### Table of formation energy, mean nearest-neighbour distance and density for crystals of space group I-42m

Using UPET, I obtained the formation energy, mean nearest-neighbour distance and density of 15 crystals of space group I-42m at the PET-OMat-S level. These calculated values are listed in the table. The mean atomic mass follows from the formula and does not depend on the calculations.

| crystal | formation energy (eV/atom) | mean atomic mass (u) | mean nearest-neighbour distance (Å) | density (g/cm³) |
|---|---|---|---|---|
| ZnCdHg2Te4 | -0.3073 | 136 | 2.7612 | 6.5 |
| La4Mn3FeSi4 | -0.5243 | 74 | 2.6089 | 5.9 |
| Ga3InP4 | -0.3620 | 56 | 2.4088 | 4.2 |
| Zr3HfS8 | -1.3381 | 59 | 2.5064 | 4.7 |
| ZnCu2GeS4 | -0.4602 | 49 | 2.2989 | 4.3 |
| Li2Cu2WS4 | -0.4610 | 50 | 2.3479 | 4.5 |
| CdCu2SiTe4 | -0.1832 | 97 | 2.6168 | 5.6 |
| La4MnFe3Si4 | -0.5600 | 74 | 2.5545 | 6.0 |
| AlAuHg2S4 | -0.3658 | 94 | 2.3960 | 6.5 |
| Na2FeSnS4 | -0.6605 | 44 | 2.4367 | 2.9 |
| Cu2HgGeS4 | -0.2941 | 66 | 2.3288 | 5.4 |
| CdCu2PbTe4 | -0.1814 | 120 | 2.6776 | 6.2 |
| W3P | -0.0936 | 146 | 2.4782 | 16.3 |
| TaW14Mo | 0.0939 | 178 | 2.6100 | 17.9 |
| ZnIn2Te4 | -0.3885 | 115 | 2.7416 | 5.4 |

The mean atomic mass and the formation energy broadly go together in this table. A higher mean atomic mass usually comes with a higher formation energy. I find a departure from this tendency in ZnIn2Te4 and Cu2HgGeS4. The mean atomic mass is 115 u for ZnIn2Te4 and 66 u for Cu2HgGeS4, so it is higher for ZnIn2Te4, yet the formation energy of ZnIn2Te4, -0.3885 eV/atom, is lower than the -0.2941 eV/atom of Cu2HgGeS4. The mean formation energy is -0.5966 eV/atom among the 6 crystals that contain sulfur and -0.2785 eV/atom among those that do not.